Table 1 lists the maximum gap near the Fermi level and outward shift of the neighbours of 9 sodium vacancies. I calculated all values with r2SCAN in VASP 6.6.1.

```
crystal   crystal structure                                                defect  max. gap near the Fermi level (eV)  mean outward shift of neighbours (Å)
NaZnAs               P4/nmm                          Na vacancy, cell of 23 atoms                                0.96                                -0.045
NaCl              rock salt                          Na vacancy, cell of 31 atoms                                6.13                                 0.078
NaTaN2                 R-3m                          Na vacancy, cell of 27 atoms                                1.82                                 0.027
Na3P               P6_3/mmc            Na vacancy (9-fold site), cell of 23 atoms                                0.91                                -0.271
Na3BrCl2             I4/mmm  Na vacancy (next to 4 Br and 2 Cl), cell of 29 atoms                                5.49                                -0.005
NaSi2N3              Cmc2_1                          Na vacancy, cell of 35 atoms                                4.92                                 0.075
NaHS                 P2_1/m                          Na vacancy, cell of 35 atoms                                4.07                                -0.115
NaReO4               I4_1/a                          Na vacancy, cell of 23 atoms                                3.80                                 0.065
Na3Bi                 Fm-3m  Na vacancy (next to 4 Bi and 4 Na), cell of 31 atoms                                0.37                                -0.488
```

At 0.078 Å, the outward shift of the neighbours of the Na vacancy in NaCl is the largest in the table. The smallest outward shift of the neighbours, -0.488 Å, belongs to the Na vacancy in Na3Bi. I observe a general tendency for the outward shift of the neighbours to be larger in crystals whose maximum gap near the Fermi level is larger, with some exceptions. An exception is the Na vacancy in Na3BrCl2: its maximum gap near the Fermi level of 5.49 eV is larger than that of the Na vacancy in NaReO4 (3.80 eV), but its outward shift of the neighbours is smaller, -0.005 Å compared with 0.065 Å.